The table summarizes PET-MAD-S 1.6 results from UPET 0.3.1 for the longitudinal speed of sound, Poisson's ratio and bulk modulus of 17 crystals of space group Imm2 that contain selenium. These calculations cannot show whether all of the crystals here can be made, and a few of them exist only on paper so far.

| crystal | longitudinal speed of sound (km/s) | Poisson's ratio | bulk modulus (GPa) |
|---|---|---|---|
| Be3CdHgSe5 | 4.3 | 0.28 | 63.3 |
| ZnHg2Te2Se | 3.1 | 0.33 | 44.6 |
| MgZn2SeS2 | 5.1 | 0.31 | 64.7 |
| Zn5SeS4 | 5.2 | 0.30 | 72.1 |
| Zn2BeSeS2 | 5.6 | 0.26 | 75.0 |
| Zr2SeS | 6.0 | 0.23 | 121.7 |
| Al4Cu4Se7S | 4.8 | 0.32 | 69.3 |
| Zn3Te2Se | 3.9 | 0.28 | 50.3 |
| Sc4Cu4Se7S | 4.2 | 0.41 | 62.6 |
| Mg4CdSe4S | 4.5 | 0.34 | 49.5 |
| CdHg4Se4S | 3.0 | 0.38 | 48.0 |
| Zn2Hg3Te4Se | 3.1 | 0.33 | 43.5 |
| Hf2SeS | 4.8 | 0.25 | 135.1 |
| Be4HgSe4S | 5.0 | 0.26 | 73.2 |
| Cu2GeSe2S | 4.5 | 0.33 | 68.8 |
| In4Cu4Se5S3 | 4.1 | 0.34 | 62.4 |
| Cd3Te2Se | 3.2 | 0.35 | 40.4 |

Broadly, crystals with a higher bulk modulus also tend to have a higher longitudinal speed of sound. Hf2SeS does not fit this tendency: its bulk modulus is higher than that of Zn5SeS4 (135.1 GPa against 72.1 GPa), yet its longitudinal speed of sound is lower (4.8 km/s against 5.2 km/s).

The tendency fails for CdHg4Se4S and Cd3Te2Se too. Here CdHg4Se4S is the one with the higher bulk modulus, 48.0 GPa as opposed to 40.4 GPa, while its longitudinal speed of sound is lower than that of Cd3Te2Se (3.0 km/s and 3.2 km/s). Taken as a group, the 4 crystals that contain tellurium show a mean bulk modulus of 44.7 GPa. For the remaining crystals the mean is 74.3 GPa.